## Results for crystals of three elements: shear modulus, volume per atom and Debye temperature

The table lists the shear modulus, volume per atom and Debye temperature of 11 crystals of three elements, calculated with PBEsol in SIESTA.

```
crystal	structure	shear modulus (GPa)	volume per atom (Å³)	elastic Debye temperature (K)
Zr2NbO6	P-3m1	96.85	10.7	589.5
ZrHfN2	P4/mmm	166.60	11.7	578.1
ScTaO4	Cmmm	94.99	11.8	545.7
SrHfO3	cubic perovskite	107.26	13.8	518.8
MgGeP2	I-42d	29.56	22.4	374.2
TaFeSb	half-Heusler	96.75	17.1	372.1
Nb6AuPt	Pm-3	86.44	17.2	354.9
Sn2TeS	P4/mmm	30.18	28.2	247.2
Na5Ag3Se4	P-43m	18.15	23.0	234.2
Ba2PBr	R-3m	17.29	36.0	197.9
HgCdSe2	P6_3mc	12.72	29.3	150.7
```

- The volume per atom is largest for Ba2PBr, with 36.0 Å³, and smallest for Zr2NbO6, with 10.7 Å³.
- Crystals with a higher Debye temperature tend to have a smaller volume per atom, though not without exceptions.
- An exception is seen for MgGeP2 and TaFeSb: MgGeP2 has the higher Debye temperature of the two (374.2 K against 372.1 K), yet its volume per atom is larger (22.4 Å³ against 17.1 Å³).
- A mean volume per atom of 12.1 Å³ is obtained for the 3 crystals that contain oxygen, compared with 23.1 Å³ for the rest.